# Crystals of space group P31m that contain sulfur: density and Poisson's ratio

Listed below are 7 crystals of space group P31m that contain sulfur together with their density and Poisson's ratio, as obtained from calculations with Stillinger-Weber in LAMMPS 22 Jul 2025.

```
crystal,density (g/cm³),Poisson's ratio
Hg6Te3SeS2,8.08,0.35
ZnHg8Te6S3,7.80,0.35
Zn6Te3SeS2,5.14,0.33
Cd6Te3SeS2,5.60,0.28
CdHg5S6,7.21,0.32
Cd6Te3Se2S,5.72,0.28
Cd12TeSe2S9,5.12,0.24
```

The sequence Zn6Te3SeS2 0.33, Cd6Te3SeS2 0.28, Hg6Te3SeS2 0.35 follows one element down its group while the other elements stay the same. Over this sequence the Poisson's ratio changes direction rather than rising or falling throughout. The density and the Poisson's ratio show a broad tendency to go together. Crystals with a higher density mostly also have a higher Poisson's ratio. Against this tendency, Cd6Te3Se2S has a higher density than Zn6Te3SeS2 (5.72 g/cm³ and 5.14 g/cm³) but a lower Poisson's ratio (0.28 and 0.33).